## Computed density, basal-plane lattice thermal conductivity at 300 K and Debye temperature across crystals of space group R3m that contain phosphorus

Here we collect 16 crystals of space group R3m that contain phosphorus and their density, basal-plane lattice thermal conductivity at 300 K and Debye temperature. Every value was calculated with PET-MAD-S 1.6, using UPET.

| crystal | density (g/cm³) | basal-plane lattice thermal conductivity at 300 K (W/(m K)) | elastic Debye temperature (K) |
|---|---|---|---|
| Al4AsP3 | 2.713 | 72.2 | 489.4 |
| Al5SbAsP3 | 3.116 | 38.1 | 417.8 |
| Al3GaInP5 | 3.253 | 44.6 | 435.3 |
| Al3B2As3P2 | 3.555 | 36.6 | 517.0 |
| AlInP2 | 3.672 | 41.4 | 366.6 |
| Al3Ga2As3P2 | 3.853 | 42.1 | 394.8 |
| Al3In2As3P2 | 4.128 | 27.1 | 337.0 |
| AlGa4As2P3 | 4.278 | 33.7 | 386.3 |
| B5SbAsP3 | 4.293 | 208.3 | 756.6 |
| GaIn6P7 | 4.640 | 39.2 | 296.6 |
| AlIn4As2P3 | 4.717 | 22.0 | 285.4 |
| Ga5SbAsP3 | 4.747 | 25.3 | 349.8 |
| Ga5Sb3P2 | 5.084 | 19.4 | 294.4 |
| In5SbAsP3 | 5.137 | 13.7 | 246.9 |
| In5As3P2 | 5.233 | 26.6 | 246.5 |
| In7Sb2As4P | 5.492 | 10.2 | 223.2 |

There is a rough trend that the basal-plane lattice thermal conductivity at 300 K is higher where the Debye temperature is higher. Al3B2As3P2 and Al3Ga2As3P2 do not follow this. The Debye temperature of Al3B2As3P2 is higher (517.0 K versus 394.8 K), but its basal-plane lattice thermal conductivity at 300 K of 36.6 W/(m K) is lower than the 42.1 W/(m K) of Al3Ga2As3P2.